**Table of mean nearest-neighbour distance, work function and surface energy for films with (100) faces that contain germanium**

This exercise uses calculated data for 18 films with (100) faces that contain germanium. The table gives mean nearest-neighbour distance, work function and surface energy, obtained with PBEsol in GPAW 26.7.0.

```
crystal	crystal structure	film	mean nearest-neighbour distance (Å)	work function (eV)	surface energy (J/m²)
Sr2Ca2SiGe(100)	Pmn2_1	4.9 Å	2.9329	2.11	0.591
Ba2Ni5Ge4(100)	C2/m	5.4 Å	2.4577	3.13	1.110
PtGe(100)	Pnma	5.7 Å	2.4701	5.03	1.524
CeNi2Ge2(100)	I4/mmm	4.1 Å	2.3855	4.13	1.533
HfTiSi2Ge2(100)	C2	4.4 Å	2.5435	4.28	1.538
NiRuGe2(100)	P2_1	14.1 Å	2.4171	4.47	1.715
CoIrGe2(100)	P2_1	9.5 Å	2.3817	4.73	1.773
TiGe2(100)	Fddd	6.2 Å	2.5463	4.08	1.833
Ni2SiGe(100)	Pmn2_1	6.7 Å	2.2788	4.74	1.919
VMoGe4(100)	P2_1/m	12.6 Å	2.5486	4.76	1.978
TaWGe4(100)	Cmmm	7.1 Å	2.6265	4.39	1.985
NiGe(100)	Pnma	8.0 Å	2.3495	4.71	2.041
WSiGe(100)	C2/m	4.1 Å	2.5749	4.79	2.042
Ru2SiGe(100)	P2_1	14.3 Å	2.4252	4.66	2.044
MoGe2(100)	Pnma	9.5 Å	2.5703	4.83	2.051
TiSiGe(100)	Fdd2	6.1 Å	2.5133	4.07	2.075
W3Si5Ge(100)	Fmm2	9.1 Å	2.5253	4.45	2.410
Zr2TaGe2(100)	P4/mbm	3.5 Å	2.7434	4.00	2.527
```

Of all the crystals, PtGe(100) has the largest work function, with 5.03 eV. At the other end stands Sr2Ca2SiGe(100), with 2.11 eV. We look for a trend between the work function and the mean nearest-neighbour distance. This table shows none.